For 8 crystals of space group F-43m, the table gives the Young's modulus and minimum direct gap as we calculate them with AM05, using SIESTA 5.4.2.

| crystal | Young's modulus (GPa) | minimum direct gap (eV) |
|---|---|---|
| LiAl5S8 | 100.87 | 2.11 |
| CsLiCrO4 | 20.83 | 3.05 |
| TiSiO4 | 71.50 | 4.35 |
| CsLiMoO4 | 24.45 | 4.55 |
| CsLiWO4 | 25.08 | 4.76 |
| Al5AuS8 | 94.39 | 1.17 |
| RbIO4 | 8.37 | 1.98 |
| SiCO4 | 162.26 | 6.16 |

Sorting by Young's modulus leaves the minimum direct gap without a clear pattern. We split the table into the 3 crystals that contain caesium and the others. The mean Young's modulus is 23.45 GPa for the first group and 87.48 GPa for the second.